## Minimum direct gap and ionisation energy for a set of films with (100) faces

We report here the minimum direct gap and ionisation energy of 15 films with (100) faces, each calculated with PBE in CP2K.

```
crystal         crystal structure              film  minimum direct gap (eV)  ionisation energy (eV)
Sc5AlN6(100)                 C2/m            14.2 Å                      0.2                     3.1
ScAlN2(100)                  C2/m            19.7 Å                      1.0                     4.1
SiGe(100)                    C2/m  11.9 Å, H-capped                      1.0                     4.4
Ti2O3(100)                   Pnma             3.9 Å                      0.6                     4.7
Si2Ge(100)                   C2/m   5.9 Å, H-capped                      1.7                     4.9
Al3Sb2P(100)                I-4m2             8.5 Å                      0.9                     5.0
Nb2O5(100)                   C2/m            19.5 Å                      1.9                     5.8
SrHfO3(100)                I4/mcm             8.7 Å                      3.7                     5.9
ZrTiO4(100)                  C2/m            10.3 Å                      2.1                     6.0
Zn3SO2(100)                  Imm2             5.2 Å                      2.0                     6.0
Sr2ZrTiO6(100)               I4/m             8.5 Å                      2.9                     6.1
ZrHfO4(100)                  Pmmn             3.6 Å                      3.8                     6.3
LaNbSi2O8(100)              I-4m2             3.5 Å                      1.1                     6.7
YNbO4(100)                   P2_1            15.6 Å                      2.8                     6.8
TiO2(100)                  rutile             7.0 Å                      2.0                     7.7
```

The ionisation energy ranges from 3.1 eV for Sc5AlN6(100) to 7.7 eV for TiO2(100). Across the table, ionisation energy and minimum direct gap broadly rise together. One departure from this trend involves LaNbSi2O8(100) and SrHfO3(100): although the ionisation energy of LaNbSi2O8(100) is higher (6.7 eV versus 5.9 eV), its minimum direct gap, 1.1 eV, is smaller than that of SrHfO3(100), 3.7 eV. Similar ionisation energies do not guarantee similar minimum direct gaps: LaNbSi2O8(100) and YNbO4(100) have ionisation energies of 6.7 eV and 6.8 eV but minimum direct gaps of 1.1 eV and 2.8 eV.